Calculated surface energy, net spin moment per atom, mean nearest-neighbour distance and density of states near the Fermi level of films that contain nickel

The table lists the surface energy, net spin moment per atom, mean nearest-neighbour distance and density of states near the Fermi level of 7 films that contain nickel, calculated with PBE in the unnamed code.

| crystal | crystal structure | film | surface energy (J/m²) | net moment per atom (μB) | mean nearest-neighbour distance (Å) | DOS within 0.2 eV of the Fermi level (states/eV per atom) |
|---|---|---|---|---|---|---|
| Al5CoNi4(110) | P4/m | 4.6 Å | 2.08 | 0.02 | 2.409 | 0.65 |
| Al2CoNi(110) | P4/mmm | 10.2 Å | 1.77 | 0.06 | 2.441 | 0.54 |
| Ni2Cu5(11-20) | R-3m | 3.8 Å | 1.78 | 0.15 | 2.428 | 0.68 |
| Ni2AgAu(010) | C2/m | 4.2 Å | 1.22 | 0.33 | 2.527 | 1.04 |
| Co2Ni3Cu2(11-20) | R3m | 3.7 Å | 2.11 | 0.85 | 2.373 | 1.31 |
| Fe5Ni4Pt(110) | Pmmm | 4.2 Å | 1.98 | 1.76 | 2.440 | 1.07 |
| Fe2CoNi(010) | Cm | 5.0 Å | 2.34 | 2.00 | 2.405 | 1.10 |

The mean nearest-neighbour distance ranges from 2.373 Å for Co2Ni3Cu2(11-20) to 2.527 Å for Ni2AgAu(010). The mean nearest-neighbour distance mostly falls as the surface energy rises: a higher surface energy tends to mean a smaller mean nearest-neighbour distance. One exception is Fe5Ni4Pt(110). Its surface energy is higher than that of Ni2Cu5(11-20), 1.98 J/m² against 1.78 J/m², but its mean nearest-neighbour distance is larger, 2.440 Å against 2.428 Å.